We calculated the minimum direct gaps of 8 crystals that contain arsenic. The method was rSCAN, and the runs were done in GPAW. The atoms were not relaxed in these runs. That step had been done before, with PBEsol. One column is different. The mean atomic mass comes from the formula, not from the calculations.

| crystal | structure | mean atomic mass (u) | minimum direct gap (eV) |
|---|---|---|---|
| AlGa2AsP2 | P3m1 | 50.55 | 1.97 |
| Al3InAs4 | P-43m | 61.93 | 1.86 |
| K2CuAsCl6 | Fm-3m | 42.94 | 1.84 |
| AlIn3AsP3 | P3m1 | 67.41 | 1.08 |
| AlGa3SbAs3 | Cm | 72.83 | 0.81 |
| Ga3InAs3P | Pm | 72.47 | 0.63 |
| AlInSbAs | Pmm2 | 84.62 | 0.58 |
| AlGa3In2As6 | P31m | 76.28 | 0.51 |

The minimum direct gap and the mean atomic mass tend to go opposite ways. A larger minimum direct gap usually comes with a lower mean atomic mass. There can be exceptions. Not every pair follows this. For AlGa2AsP2, the minimum direct gap is 1.97 eV, above the 1.84 eV of K2CuAsCl6. But the mean atomic mass of AlGa2AsP2 is 50.55 u, which is higher than the 42.94 u of K2CuAsCl6. In the table, AlGa2AsP2 has the largest minimum direct gap. That value is 1.97 eV. At the other end sits AlGa3In2As6, with 0.51 eV. Group the crystals. The 5 that contain indium have a mean minimum direct gap of 0.93 eV. The remaining ones have a mean of 1.54 eV.